**Computed mean nearest-neighbour distance, minimum direct gap, effective hole mass and density for a set of crystals of three elements**

Using CP2K with LDA, I calculated the mean nearest-neighbour distance, minimum direct gap, effective hole mass and density of 9 crystals of three elements, and these are the values.

```
crystal   structure  mean nearest-neighbour distance (Å)  minimum direct gap (eV)  hole mass (mₑ)  density (g/cm³)
TiSiC2         P3m1                                 1.90                    0.947            0.28            3.708
ScInN2        I-42d                                 2.09                    2.436            1.57            5.368
MgHgS2          R3m                                 2.47                    0.572            0.21            5.091
Mg3Cd2O5       Immm                                 2.13                    1.761            1.46            5.841
Ti2Si3C5       P3m1                                 1.90                    1.134            0.80            3.616
Ga8Se7S        P3m1                                 2.42                    0.742            0.21            5.088
Ga3AlAs4      P-43m                                 2.43                    0.780            0.11            5.002
ScAgI4         P2/m                                 2.86                    0.643            0.56            5.564
ZnGe2O3        C2/m                                 1.98                    2.138            1.13            5.440
```

Crystals with a larger minimum direct gap mostly have a smaller mean nearest-neighbour distance. This does not hold for ScInN2 and TiSiC2. With 2.436 eV against 0.947 eV, ScInN2 has the larger minimum direct gap, yet its mean nearest-neighbour distance is larger: 2.09 Å against 1.90 Å.